Crystals with the antifluorite structure: calculated volume per atom and bulk modulus

We have now completed PET-OMat-S calculations in UPET 0.3.1 for 17 crystals with the antifluorite structure, and the table below gives the resulting volume per atom and bulk modulus for each of them.

| crystal | volume per atom (Å³) | bulk modulus (GPa) |
|---|---|---|
| Co2P | 11.414 | 219.61 |
| Fe2Ni | 13.508 | 121.09 |
| Ru2P | 14.184 | 232.38 |
| Al2Ni | 15.238 | 106.34 |
| Ti2Ni | 16.640 | 115.65 |
| Al2Pt | 17.629 | 132.09 |
| Zn2Pt | 17.820 | 96.02 |
| Ga2Au | 19.829 | 81.91 |
| Mg2Pt | 20.670 | 74.18 |
| In2Cu | 21.539 | 55.43 |
| Mg2Ge | 21.956 | 50.96 |
| In2Ir | 22.080 | 101.22 |
| In2Pt | 22.540 | 86.54 |
| In2Au | 24.472 | 49.20 |
| Mg2Sn | 26.263 | 37.65 |
| Mg2Pb | 27.515 | 31.76 |
| Ca2Sn | 36.132 | 30.51 |

Looking across the table, the volume per atom and the bulk modulus mostly move in opposite directions, so that a larger volume per atom usually comes with a lower bulk modulus. Against this trend, In2Ir combines a larger volume per atom than Ga2Au (22.080 Å³ versus 19.829 Å³) with a bulk modulus that is higher (101.22 GPa versus 81.91 GPa).